Band gap and effective hole mass across a set of crystals of space group P-42_1c

Using PBE in VASP, band gap and effective hole mass were calculated for 6 crystals of space group P-42_1c, and the table gives the results. Unlike the other columns, the mean atomic mass comes from the formula, not from the calculations.

```
crystal   mean atomic mass (u)  band gap (eV)  hole mass (mₑ)
Na3PS4                      29           2.28            1.07
Na3AsS4                     34           1.51            1.05
Na4SnS4                     38           2.08            1.08
Na3SbS4                     40           1.92            1.06
Na3PSe4                     52           1.12            0.81
Na3AsSe4                    57           0.54            0.81
```

As a rule, a larger band gap goes with a larger effective hole mass in this table. Na3PS4 runs against this: its band gap is larger than that of Na4SnS4 (2.28 eV against 2.08 eV), yet its effective hole mass, 1.07 mₑ, is smaller than the 1.08 mₑ of Na4SnS4. Replacing one element by the next heavier member of its group, as in Na3PS4 1.07 mₑ, Na3AsS4 1.05 mₑ, Na3SbS4 1.06 mₑ, does not move the effective hole mass steadily one way.